The mean nearest-neighbour distance, degree of spin polarisation near the Fermi level, maximum atomic spin moment and Fermi velocity given here for 6 crystals that contain cobalt were obtained by calculation, with PBE as the method and VASP 6.6.1 as the code.

```
crystal	structure	mean nearest-neighbour distance (Å)	degree of spin polarisation (%)	max. spin moment of an atom (μB)	mean Fermi velocity (×10⁵ m/s)
CoNiW2	P4/mmm	2.614	0.2	0.826	2.8
ZnCo2Ge	Heusler	2.487	39.5	0.208	2.8
Co2PCl	P-4m2	2.217	63.3	0.886	1.5
Co3Cu	Cmmm	2.495	72.9	1.668	2.6
Co3Pd	Cmmm	2.577	77.6	1.791	2.7
MnCoO2	R-3m	2.159	100.0	4.235	0.9
```

In general, a larger mean nearest-neighbour distance goes along with a higher Fermi velocity in these crystals, with some exceptions. The comparison between Co3Pd and ZnCo2Ge departs from this pattern, since Co3Pd has the larger mean nearest-neighbour distance, 2.577 Å against 2.487 Å, while its Fermi velocity is lower, 2.7 ×10⁵ m/s against 2.8 ×10⁵ m/s. Among all entries, CoNiW2 shows the largest mean nearest-neighbour distance and MnCoO2 the smallest mean nearest-neighbour distance, with values of 2.614 Å and 2.159 Å respectively.